Crystals that contain copper and their calculated density of states near the Fermi level and Fermi velocity

The table below lists the density of states near the Fermi level and Fermi velocity of 8 crystals that contain copper, calculated at the revTPSS level with VASP. The crystal structures used in these calculations had previously been relaxed at the PBEsol level.

```
crystal            DOS within 0.2 eV of the Fermi level (states/eV per atom)  mean Fermi velocity (×10⁵ m/s)
LuInCu2 (Heusler)                                                       0.32                             7.2
Cu2NCl (C2)                                                             0.43                             3.7
CoCu (P3m1)                                                             0.49                             5.1
Cu2IN (C2)                                                              0.67                             3.4
ZrCu2Pd (P4/mmm)                                                        0.80                             3.5
ScCu2Pd (P4/mmm)                                                        0.82                             3.2
Hf2NiCu (Amm2)                                                          0.98                             2.2
Sc2CuAg (P4mm)                                                          1.31                             1.7
```

The Fermi velocity tends to decrease as the density of states near the Fermi level increases, so that crystals whose density of states near the Fermi level is higher mostly show a lower Fermi velocity. For CoCu and Cu2NCl the tendency does not hold. With 0.49 states/eV per atom, the density of states near the Fermi level of CoCu is higher than the 0.43 states/eV per atom of Cu2NCl, yet its Fermi velocity, 5.1 ×10⁵ m/s, is higher than 3.7 ×10⁵ m/s.